Calculations with HSE06 in the unnamed code supplied the change in volume per atom and density of states near the Fermi level of the 11 point defects in crystals that contain silicon shown in the table.

```
crystal	crystal structure	defect	change in volume (%)	DOS within 0.4 eV of the Fermi level (states/eV per atom)
Ni3Si	Cu3Au type	Bi-doped, cell of 32 atoms	3.67	0.307
ThOsSi3	I4mm	6.67% Ge	0.57	0.271
CoSi2	fluorite	In-doped, cell of 48 atoms	3.16	0.239
Ir3Si	I4/mcm	12.5% Ge	0.52	0.381
Sc5Si3	P6_3/mcm	Zr-doped, cell of 48 atoms	-0.02	0.439
WSi2	I4/mmm	Ge-doped, cell of 27 atoms	2.11	0.184
NiSi2	fluorite	Zn-doped, cell of 24 atoms	3.85	0.254
TaSi4C5	P3m1	Bi-doped, cell of 40 atoms	1.61	0.121
Si3Ge3SnC	Pmm2	8.33% Al	0.23	0.084
WMoSi2Ge2	Amm2	Zr-doped, cell of 36 atoms	1.64	0.183
Ta5Si3	I4/mcm	Al-doped, cell of 32 atoms	0.63	0.265
```

The table shows no clear relation between the change in volume per atom and the density of states near the Fermi level. The density of states near the Fermi level is highest for Zr-doped Sc5Si3, with 0.439 states/eV per atom, and lowest for Si3Ge3SnC with 8.33% Al, with 0.084 states/eV per atom.